### Formation energy and maximum atomic spin moment for crystals of space group P3m1

Calculated values of formation energy and maximum atomic spin moment follow for 6 crystals of space group P3m1. Method: PBEsol. Program: Quantum ESPRESSO.

| crystal | formation energy (eV/atom) | max. spin moment of an atom (μB) |
|---|---|---|
| VSi2SnC2 | 0.572 | 1.745 |
| Mn2Co3Pd | 0.113 | 1.827 |
| Co2NiCu | 0.036 | 1.707 |
| Al3CoPt4 | -0.524 | 1.209 |
| CoNiGe | -0.231 | 0.225 |
| Co6Ag5Ru3 | 0.293 | 1.754 |

Of the crystals listed, VSi2SnC2 has the highest formation energy (0.572 eV/atom). The lowest belongs to Al3CoPt4 (-0.524 eV/atom). The tendency is for the maximum atomic spin moment to be larger in crystals whose formation energy is higher. One exception: VSi2SnC2 has a higher formation energy than Mn2Co3Pd, 0.572 eV/atom against 0.113 eV/atom, but a smaller maximum atomic spin moment, 1.745 μB against 1.827 μB.